### Calculation record: effective electron mass and effective hole mass of crystals that contain indium

Listed below are 9 crystals that contain indium with their effective electron mass and effective hole mass, calculated in SIESTA 5.4.2 at the LDA level. The geometries had been relaxed with PBE before the present calculations. The calculations do not determine the mean atomic mass, which the formula gives.

| crystal | structure | mean atomic mass (u) | electron mass (mₑ) | hole mass (mₑ) |
|---|---|---|---|---|
| GaInB2N4 | Pm | 32.8 | 0.401 | 0.747 |
| Mg4NbInO8 | I-4 | 30.9 | 0.397 | 3.554 |
| AlGaIn2O6 | R3 | 42.2 | 0.212 | 1.905 |
| AlGa3InN5 | P1 | 42.1 | 0.155 | 0.397 |
| In2HgS4 | P-42m | 79.8 | 0.146 | 0.826 |
| YAlIn2N4 | Cm | 50.2 | 0.144 | 1.908 |
| AlGaInP3 | P3m1 | 50.7 | 0.106 | 0.207 |
| Al4GaInAs4P2 | Pmm2 | 54.5 | 0.099 | 0.199 |
| AlIn2AsP2 | P3m1 | 65.6 | 0.058 | 0.136 |

Mg4NbInO8 shows the largest effective hole mass in the table, 3.554 mₑ. The smallest effective hole mass, 0.136 mₑ, belongs to AlIn2AsP2. As a tendency, the crystals with the larger effective hole masses also have the larger effective electron masses. Compared with GaInB2N4, YAlIn2N4 has a larger effective hole mass (1.908 mₑ against 0.747 mₑ) but an effective electron mass that is smaller (0.144 mₑ against 0.401 mₑ). This pair runs against the tendency.